## Memo on band gap on the k-point mesh and formation energy of crystals of space group Fdd2

The table below lists the band gap on the k-point mesh and formation energy of 16 crystals of space group Fdd2, which I calculated with PBE+U in VASP. A gap below 0.1 eV counts as zero.

\begin{tabular}{lrr}
\hline
crystal & gap on the k-point mesh (eV) & formation energy (eV/atom) \\
\hline
Gd2Al2Ga & 0.00 & -0.469 \\
Eu2YSi2Ge3 & 0.00 & -0.504 \\
Fe3PbSeO8 & 0.66 & -1.294 \\
Cr2Te2O9 & 1.39 & -1.583 \\
MnTl2Ge2O6 & 2.37 & -1.788 \\
Na2CoSn2O6 & 0.78 & -1.814 \\
Fe2Mo2O7 & 1.99 & -1.815 \\
Rb2NiC2O6 & 3.11 & -1.890 \\
Rb2CoC2O6 & 2.54 & -1.913 \\
Na2CoGe2O6 & 1.99 & -2.011 \\
CoAg2Si2O6 & 1.60 & -2.069 \\
Ti2Co2O7 & 1.23 & -2.401 \\
Na2CoSi2O6 & 3.13 & -2.627 \\
SrMnOF4 & 1.39 & -2.999 \\
NaTiMn2F10 & 0.00 & -3.197 \\
LiTi2MnF10 & 0.00 & -3.508 \\
\hline
\end{tabular}

Knowing the formation energy of a crystal in this set tells me little about its band gap on the k-point mesh. Of all entries, Gd2Al2Ga shows the highest formation energy (-0.469 eV/atom), while LiTi2MnF10 shows the lowest formation energy (-3.508 eV/atom).